**Density, minimum direct gap and formation energy of crystals of three elements**

In the table, 9 crystals of three elements are given with their density, minimum direct gap and formation energy, which were obtained from PBEsol calculations in VASP 6.6.1.

```
crystal  structure  density (g/cm³)  minimum direct gap (eV)  formation energy (eV/atom)
Na3SbS3        R3c            3.034                      2.6                       -0.88
Mg6ZnO7       C2/m            4.083                      4.0                       -2.62
CaZn2P2      P-3m1            4.172                      1.0                       -0.71
Ga6AsP5       C222            4.379                      1.4                       -0.39
GaInS3         R32            4.679                      0.6                       -0.55
InTlS2      I4/mcm            6.427                      0.7                       -0.51
TaAgS3         R3c            6.527                      0.9                       -0.57
Ag3IBr2     I4/mmm            6.967                      2.4                       -0.35
HgPbSe2      P-4m2            7.000                      0.6                       -0.22
```

When the crystals are compared by formation energy, those with the higher values are mostly found to have a higher density too. Ga6AsP5 and TaAgS3 go against this. Although the formation energy of Ga6AsP5 (-0.39 eV/atom) is higher than that of TaAgS3 (-0.57 eV/atom), a lower density is obtained for Ga6AsP5: 4.379 g/cm³ against 6.527 g/cm³. Among the listed crystals, the formation energy is highest for HgPbSe2, at -0.22 eV/atom, and lowest for Mg6ZnO7, at -2.62 eV/atom.